Here are 11 crystals of space group R3m that contain phosphorus. Their lattice parameter a, density and band gap were calculated with LAK in VASP. Only the mean atomic mass is not a calculated value. It follows from the formula.

| crystal | a (Å) | density (g/cm³) | band gap (eV) | mean atomic mass (u) |
|---|---|---|---|---|
| GaBP2 | 3.5640 | 3.6 | 1.14 | 35.62 |
| GaAlP2 | 3.8921 | 3.1 | 1.43 | 39.66 |
| Al2AsP | 3.9685 | 3.0 | 2.13 | 39.96 |
| B2SbP | 3.5005 | 4.8 | 0.82 | 43.59 |
| Al3Ga2As2P3 | 3.9596 | 3.5 | 1.98 | 46.32 |
| Ga2AsP | 3.9883 | 4.5 | 1.59 | 61.34 |
| HfZnP2 | 4.0950 | 5.4 | 0.83 | 76.45 |
| In2AsP | 4.3065 | 4.9 | 0.64 | 83.88 |
| In4As3P | 4.3500 | 5.1 | 0.44 | 89.38 |
| In4SbAsP2 | 4.3929 | 5.0 | 0.00 | 89.74 |
| In2SbP | 4.4722 | 5.0 | 0.00 | 95.59 |

Al2AsP 2.13 eV, Ga2AsP 1.59 eV, In2AsP 0.64 eV: the band gap decreases at each step down the group. Where the band gap is larger, the density is mostly lower. Compare HfZnP2 and In4SbAsP2: the band gap of HfZnP2 is larger (0.83 eV against 0.00 eV), while its density is higher (5.4 g/cm³ against 5.0 g/cm³). For the 3 entries that contain aluminium, the band gap averages 1.85 eV. The remaining ones average 0.68 eV.